Band gaps of crystals that contain tantalum

PBE0@PBE calculations in GPAW gave the band gaps listed here for 15 crystals that contain tantalum. All structures had been relaxed with PBE first. Unlike the other columns, the mean atomic mass is fixed by the formula.

| crystal | structure | mean atomic mass (u) | band gap (eV) |
|---|---|---|---|
| YTaNbAlO8 | P2 | 43 | 6.01 |
| TaHO3 | R3c | 46 | 4.95 |
| LiTaNbAgO6 | R3 | 48 | 5.00 |
| NaLiTa2O6 | Amm2 | 49 | 5.03 |
| Na2TaNbS6 | R3 | 51 | 2.51 |
| Rb2TaNbO6 | P4/mmm | 54 | 4.01 |
| TaSbO5 | Pm | 55 | 3.45 |
| TaInO4 | Cmmm | 60 | 5.01 |
| NaTaS3 | R3c | 60 | 2.50 |
| Ta2O5 | I4/mmm | 63 | 4.10 |
| LuTaN2F2 | P-4m2 | 70 | 4.36 |
| Li2TaNbSe6 | R3 | 76 | 1.65 |
| Ta2Pb2O7 | Fd-3m | 81 | 3.70 |
| LaTa2AlSe8 | C2 | 97 | 1.48 |
| TaAu3Se3S | R3m | 130 | 1.84 |

The largest band gap belongs to YTaNbAlO8 (6.01 eV), the smallest to LaTa2AlSe8 (1.48 eV). In most pairs of crystals, the one with the larger band gap has the lower mean atomic mass.

Compare LuTaN2F2 and Na2TaNbS6: the band gap is 4.36 eV against 2.51 eV, so larger for LuTaN2F2, but the mean atomic mass of LuTaN2F2, 70 u, is higher than the 51 u of Na2TaNbS6. The same holds for Ta2O5 relative to TaSbO5: with 4.10 eV against 3.45 eV, Ta2O5 has the larger band gap, and its mean atomic mass is nevertheless higher, at 63 u against 55 u. Mean band gap: 1.66 eV for the 3 crystals that contain selenium, 4.22 eV for the rest.